### Calculated maximum zone-centre phonon frequency without LO shift, minimum optical phonon frequency and formation energy of crystals that contain strontium

Values: maximum zone-centre phonon frequency without LO shift, minimum optical phonon frequency and formation energy of 6 crystals that contain strontium, obtained from LDA calculations run in GPAW 26.7.0.

| crystal | max. phonon at Γ, no LO shift (cm⁻¹) | min. optical phonon at Γ (cm⁻¹) | formation energy (eV/atom) |
|---|---|---|---|
| SrF2 (fluorite) | 303.13 | 238.62 | −4.18 |
| SrHfN2 (R-3m) | 619.66 | 104.59 | −1.72 |
| SrCuP (P6_3/mmc) | 287.47 | 100.44 | −0.89 |
| SrGe2 (CdI2 type) | 228.91 | 124.55 | −0.57 |
| Sr2Hg (I4/mmm) | 122.93 | 77.67 | −0.45 |
| SrAlAg2Sb (I4mm) | 310.34 | 54.17 | −0.44 |

In most pairs of crystals, the one with the higher formation energy has the lower minimum optical phonon frequency. Compare SrGe2 and SrHfN2: the formation energy is −0.57 eV/atom against −1.72 eV/atom, so higher for SrGe2, but the minimum optical phonon frequency of SrGe2, 124.55 cm⁻¹, is higher than the 104.59 cm⁻¹ of SrHfN2. Of all entries, SrAlAg2Sb has the highest formation energy, at −0.44 eV/atom, while SrF2 has the lowest, at −4.18 eV/atom.